Using VASP with PBE+D3(BJ), the formation energy, minimum direct gap and mean nearest-neighbour distance were calculated for 10 crystals that contain selenium. The table shows the results.

| crystal | formation energy (eV/atom) | minimum direct gap (eV) | mean nearest-neighbour distance (Å) |
|---|---|---|---|
| Bi5SbTe5Se4 (Cm) | -0.274 | 0.2 | 2.96 |
| Bi3AsSe6 (Cm) | -0.314 | 0.3 | 2.79 |
| BiSb3Te2Se4 (R3m) | -0.265 | 0.3 | 2.93 |
| GaInSe2 (R3m) | -0.492 | 0.3 | 2.57 |
| Ga3In9TeSe6S5 (P31m) | -0.501 | 0.6 | 2.57 |
| ZrHfSe3S (P3m1) | -1.421 | 0.9 | 2.63 |
| W3MoSe8 (Pmm2) | -0.586 | 1.1 | 2.53 |
| MoSeS (C2/m) | -0.843 | 1.3 | 2.44 |
| BiSbSe2Cl2 (P2_1/m) | -0.653 | 1.5 | 2.78 |
| WSeS (R3m) | -0.745 | 1.8 | 2.45 |

On the whole, the formation energy is lower where the minimum direct gap is larger. Against this tendency, BiSbSe2Cl2 has a larger minimum direct gap than ZrHfSe3S (1.5 eV against 0.9 eV) and still a higher formation energy (-0.653 eV/atom against -1.421 eV/atom). Averaged over the 4 crystals that contain sulfur, the formation energy is -0.877 eV/atom, compared with -0.431 eV/atom for the rest.